Using VASP 6.6.1 with r2SCAN, the density of states near the Fermi level and maximum zone-centre phonon frequency without LO shift were calculated for 17 crystals of two elements, and the table below presents them side by side.

```
crystal               DOS within 0.2 eV of the Fermi level (states/eV per atom)  max. phonon at Γ, no LO shift (cm⁻¹)
Pd3Se2 (R32)                                                               0.37                                 212.3
ZrGe2 (Cmcm)                                                               0.27                                 251.7
AlRh (CsCl type)                                                           0.24                                 292.8
BaSi2 (CdI2 type)                                                          0.28                                 402.6
MgHf (R-3m)                                                                0.58                                 236.5
Al2Cu (antifluorite)                                                       0.27                                 288.2
CdCu (CsCl type)                                                           0.25                                 166.2
MoAs (I4_1md)                                                              0.66                                 286.2
BaGe2 (CdI2 type)                                                          0.10                                 212.2
TlBi2 (P6/mmm)                                                             0.47                                  67.6
Al3Rh (P4/mmm)                                                             0.37                                 322.2
GePb (zinc blende)                                                         0.15                                 183.1
AuMo (CsCl type)                                                           1.45                                 110.1
NbAl (WC type)                                                             0.58                                 341.7
ZrP (rock salt)                                                            0.44                                 313.2
Nb3Mo (Fm-3m)                                                              1.06                                 239.5
GaBi (zinc blende)                                                         0.06                                 182.2
```

The density of states near the Fermi level ranges from 0.06 states/eV per atom for GaBi up to 1.45 states/eV per atom for AuMo, so these two crystals mark the lowest and the highest density of states near the Fermi level in the table. Knowing the density of states near the Fermi level of a crystal in this table tells us little about its maximum zone-centre phonon frequency without LO shift, since the two are not related in any evident way. If we separate out the 3 crystals that contain molybdenum, their mean density of states near the Fermi level is 1.06 states/eV per atom, while the others average 0.32 states/eV per atom.